The table lists the density and volume per atom of 8 crystals that contain palladium, as calculated with r2SCAN in the unnamed code.

```
crystal               density (g/cm³)  volume per atom (Å³)
Ta3Pd2 (I4/mmm)                15.035                  16.7
PdPtSiGe (Pmc2_1)              10.702                  15.6
Pd2Ru3Si3Ge2 (Cmmm)             9.168                  13.5
YPdBi (half-Heusler)            8.981                  24.9
Sc2Pd3Ru3C2 (P-4m2)             8.841                  13.8
PdAsSe (P2_13)                  7.459                  19.3
Ba2ZrPdO6 (Fm-3m)               6.869                  13.7
PdGe (zinc blende)              6.864                  21.7
```

Among the crystals listed, the density is highest for Ta3Pd2 at 15.035 g/cm³ and lowest for PdGe at 6.864 g/cm³. No systematic connection between the volume per atom and the density can be made out from the values listed. For the densities given here, the mean atomic mass (in u) is divided by the volume per atom (in Å³), and the result is multiplied by 1.6605 to obtain g/cm³.